The values in this table come from PBE calculations in CP2K and cover the volume per atom and formation energy of 11 crystals of space group Cmmm. The mean atomic mass in the table follows from the formula and is not a calculated result.

| crystal | mean atomic mass (u) | volume per atom (Å³) | formation energy (eV/atom) |
|---|---|---|---|
| ScTaO4 | 48 | 12.02 | -3.20 |
| La2LuAl3O9 | 45 | 10.76 | -3.18 |
| Ti3SiO8 | 25 | 10.02 | -2.86 |
| ZrHf2NbN4 | 75 | 11.47 | -1.65 |
| HfNb3S8 | 59 | 21.02 | -1.07 |
| Zn4SeS3 | 55 | 17.39 | -0.51 |
| Co3NiSi8 | 38 | 12.91 | -0.40 |
| CoPtRuSi6 | 58 | 14.78 | -0.36 |
| WMoSi2Ge2 | 80 | 14.59 | -0.14 |
| Ag3Au | 130 | 17.76 | -0.04 |
| CdAuSi8 | 53 | 18.47 | 0.26 |

Crystals with a higher formation energy mostly have a larger volume per atom as well. WMoSi2Ge2 departs from this tendency: its formation energy is higher than that of HfNb3S8 (-0.14 eV/atom against -1.07 eV/atom), yet its volume per atom is smaller (14.59 Å³ against 21.02 Å³). HfNb3S8 has the largest volume per atom in the table, at 21.02 Å³, and Ti3SiO8 the smallest, at 10.02 Å³.